This table gives the density and lattice parameter a for 6 crystals of space group F-43m that contain molybdenum. The values come from calculations with AM05, done in SIESTA 5.4.2. The mean atomic mass depends only on the formula, not on the calculations.

```
crystal     mean atomic mass (u)  density (g/cm³)   a (Å)
TaRuWMo                    140.5           15.130  6.2712
HfCo4Mo                     85.0           11.573  6.6403
TiCo4Mo                     63.3            9.056  6.5296
BaSrNiMoO6                  47.6            6.342  7.9270
AlMo4S8                     51.3            4.898  9.6724
CsLiMoO4                    42.8            3.318  8.4349
```

As a tendency, the lattice parameter a is smaller in crystals whose density is higher. This does not hold for every pair. Compare HfCo4Mo with TiCo4Mo. The density is higher for HfCo4Mo (11.573 g/cm³) than for TiCo4Mo (9.056 g/cm³). Still, the lattice parameter a of HfCo4Mo is larger, at 6.6403 Å against 6.5296 Å. Of all crystals in the table, AlMo4S8 has the largest lattice parameter a, at 9.6724 Å. The smallest lattice parameter a belongs to TaRuWMo, at 6.2712 Å.